# Table of maximum gap near the Fermi level and maximum shift of a host atom for point defects in crystals that contain fluorine

The table below lists the maximum gap near the Fermi level and maximum shift of a host atom of 8 point defects in crystals that contain fluorine, all of which I calculated with r2SCAN in VASP 6.6.1.

```
crystal	crystal structure	defect	max. gap near the Fermi level (eV)	max. shift of a host atom (Å)
CaF2	fluorite	F vacancy, cell of 23 atoms	5.72	0.0
SrF2	fluorite	Sr vacancy, cell of 23 atoms	7.59	0.2
KMgF3	cubic perovskite	Mg vacancy, cell of 39 atoms	8.31	0.1
AlF3	ReO3 type	F vacancy, cell of 31 atoms	5.24	0.0
CsF	rock salt	F interstitial, cell of 33 atoms	6.18	0.2
LiF	rock salt	Li vacancy, cell of 31 atoms	10.49	0.1
RbCdF3	cubic perovskite	F vacancy, cell of 39 atoms	2.74	0.2
TlAgGeF6	F-43m	Ag-on-Tl antisite, cell of 36 atoms	3.25	0.1
```

Of the crystals listed, the Li vacancy in LiF has the largest maximum gap near the Fermi level, 10.49 eV, and the F vacancy in RbCdF3 the smallest, 2.74 eV. The maximum shift of a host atom does not follow the maximum gap near the Fermi level in any clear way here.